### Crystals that contain cadmium: calculated maximum atomic spin moment and volume per atom

For 7 crystals that contain cadmium, the maximum atomic spin moment and volume per atom were calculated with PBEsol using VASP, and the results are given below.

```
crystal            max. spin moment of an atom (μB)  volume per atom (Å³)
MgCdCuO3 (P3m1)                               0.466                  13.0
CdNi3O4 (C2/m)                                1.440                   9.8
CdCoSe2 (R3m)                                 1.578                  22.8
ZnCd2NiF8 (Immm)                              1.673                  13.3
Cr4CdFeS8 (F-43m)                             3.186                  17.9
SmCd (CsCl type)                              5.506                  27.7
EuCd2Ag3 (Cmmm)                               6.579                  21.5
```

The largest volume per atom in the table belongs to SmCd (27.7 Å³), the smallest to CdNi3O4 (9.8 Å³). The maximum atomic spin moment generally follows the volume per atom: a larger volume per atom mostly comes with a larger maximum atomic spin moment. Compare CdCoSe2 and Cr4CdFeS8: the volume per atom is 22.8 Å³ for CdCoSe2 and 17.9 Å³ for Cr4CdFeS8, yet the maximum atomic spin moment of CdCoSe2, 1.578 μB, is smaller than that of Cr4CdFeS8, 3.186 μB.